Each row gives the mean nearest-neighbour distance, bulk modulus, Poisson's ratio and maximum zone-centre phonon frequency without LO shift of one of 11 crystals that contain zirconium, as calculated with PET-OMAD-S in UPET 0.3.1.

```
crystal     structure  mean nearest-neighbour distance (Å)  bulk modulus (GPa)  Poisson's ratio  max. phonon at Γ, no LO shift (cm⁻¹)
ZrHf             R-3m                                3.138               95.32             0.40                                121.42
ZrTa2C3        I4/mmm                                2.218              275.07             0.26                                661.48
Zr3Pd5         P4/mmm                                2.776              148.83             0.38                                201.99
ZrHfSi4          F222                                2.646              125.04             0.23                                354.37
Zr2WMoN4           Cm                                2.189              282.21             0.26                                571.81
Zr2Al3Ga3       I-4m2                                2.807               97.43             0.21                                322.11
ZrCdAg2       Heusler                                2.881              109.13             0.36                                170.37
ZrMoSi           Fmmm                                2.613              165.98             0.26                                418.70
ZrTi3Si3Ge         Pm                                2.521              138.14             0.25                                436.66
ZrHfGe2        P4/mmm                                2.693              116.00             0.30                                251.86
ZrTi2W3N6        P3m1                                2.157              309.79             0.24                                914.40
```

Of all entries, ZrHf has the largest mean nearest-neighbour distance, at 3.138 Å, and ZrTi2W3N6 the smallest, at 2.157 Å. Where the mean nearest-neighbour distance is larger, the maximum zone-centre phonon frequency without LO shift is mostly lower. Compare ZrTa2C3 with Zr2WMoN4: mean nearest-neighbour distance 2.218 Å against 2.189 Å, maximum zone-centre phonon frequency without LO shift 661.48 cm⁻¹ against 571.81 cm⁻¹. The mean nearest-neighbour distance of ZrTa2C3 is larger, yet its maximum zone-centre phonon frequency without LO shift is higher. Nearly equal mean nearest-neighbour distance does not mean nearly equal maximum zone-centre phonon frequency without LO shift. For Zr2WMoN4 and ZrTi2W3N6 the mean nearest-neighbour distance is 2.189 Å and 2.157 Å, the maximum zone-centre phonon frequency without LO shift 571.81 cm⁻¹ and 914.40 cm⁻¹.